What follows is a table of 10 crystals that contain calcium. The effective electron mass and minimum direct gap in it were calculated at the GLLB-SC level with GPAW. Before these calculations, the structures had been relaxed with a different method, HSE06.

```
crystal,electron mass (mₑ),minimum direct gap (eV)
SrCa2SbN (P4/mmm),0.25,1.569
CaSi2O5 (C2/c),0.48,8.842
CaF2 (fluorite),0.62,13.132
CaPb2O5 (C2/c),0.30,1.772
SrCa2AsN (P4/mmm),0.24,1.754
Ca2SiO4 (I4/mmm),0.70,8.725
CaO (rock salt),0.63,7.618
Ca2SiSnP4 (I-4),1.23,2.973
CaSn2O5 (C2/c),0.37,4.052
CaSe (CsCl type),0.47,2.310
```

Minimum direct gap and effective electron mass broadly move in the same direction in this set: a larger minimum direct gap tends to come with a larger effective electron mass. CaSi2O5 and Ca2SiSnP4 go against the trend. The minimum direct gap is larger for CaSi2O5 (8.842 eV versus 2.973 eV), but the effective electron mass of CaSi2O5 (0.48 mₑ) is smaller than that of Ca2SiSnP4 (1.23 mₑ). If you sort by minimum direct gap, CaF2 comes out on top with 13.132 eV and SrCa2SbN at the bottom with 1.569 eV.